### Calculated density, Fermi velocity and mean nearest-neighbour distance of crystals of space group P4/mmm

Calculations with PBEsol, performed in VASP 6.6.1, provide the density, Fermi velocity and mean nearest-neighbour distance of the 9 crystals of space group P4/mmm shown below.

| crystal | density (g/cm³) | mean Fermi velocity (×10⁵ m/s) | mean nearest-neighbour distance (Å) |
|---|---|---|---|
| InAg2Sn | 9.2 | 11.6 | 3.05 |
| CuAu3 | 17.4 | 10.1 | 2.71 |
| YHfN2 | 9.7 | 9.4 | 2.32 |
| InPd2Sn | 10.5 | 8.3 | 2.84 |
| AlCu2Rh | 8.6 | 6.4 | 2.53 |
| TaGa | 12.9 | 6.3 | 2.81 |
| CaFeO2 | 4.7 | 3.8 | 2.03 |
| BaPdO2 | 7.3 | 2.7 | 2.22 |
| Ti2AlCo | 5.4 | 2.5 | 2.66 |

At 11.6 ×10⁵ m/s, InAg2Sn has the highest Fermi velocity in the table, and Ti2AlCo, at 2.5 ×10⁵ m/s, has the lowest. Crystals with a higher density generally have a higher Fermi velocity as well. Compared with InAg2Sn, TaGa has a higher density (12.9 g/cm³ versus 9.2 g/cm³) but a lower Fermi velocity (6.3 ×10⁵ m/s versus 11.6 ×10⁵ m/s), contrary to the general pattern.